The table summarizes the Young's modulus, transverse speed of sound and volume per atom computed for 10 crystals that contain tantalum, using the SevenNet-0+D3(BJ) method as implemented in SevenNet.

| crystal | Young's modulus (GPa) | transverse speed of sound (km/s) | volume per atom (Å³) |
|---|---|---|---|
| NaLi3Ta2Nb2O12 (Cm) | 43.66 | 1.890 | 14.8 |
| TaIn2SbO8 (Cm) | 88.87 | 2.172 | 13.0 |
| Ta5NbO15 (P1) | 139.14 | 2.660 | 13.1 |
| LuTaO4 (P2_1) | 222.43 | 2.924 | 11.5 |
| Ba2TaAsO6 (Fm-3m) | 165.06 | 2.938 | 14.4 |
| LiTa2CuO6 (R-3) | 190.48 | 2.991 | 10.9 |
| Y2TaNbO8 (P2) | 165.27 | 3.126 | 12.4 |
| NaLiTa2O6 (Pmm2) | 194.88 | 3.391 | 12.5 |
| Ba2TaAlO6 (Fm-3m) | 223.21 | 3.429 | 12.8 |
| SrTaNO2 (P4mm) | 238.72 | 3.480 | 13.4 |

A higher Young's modulus is generally accompanied by a higher transverse speed of sound, although the trend is not strict. This tendency is not followed by LuTaO4 and Y2TaNbO8. Although the Young's modulus of LuTaO4 is higher (222.43 GPa against 165.27 GPa), its transverse speed of sound of 2.924 km/s is lower than the 3.126 km/s of Y2TaNbO8. With 238.72 GPa, the Young's modulus of SrTaNO2 is the highest in the set. The lowest Young's modulus, 43.66 GPa, is calculated for NaLi3Ta2Nb2O12.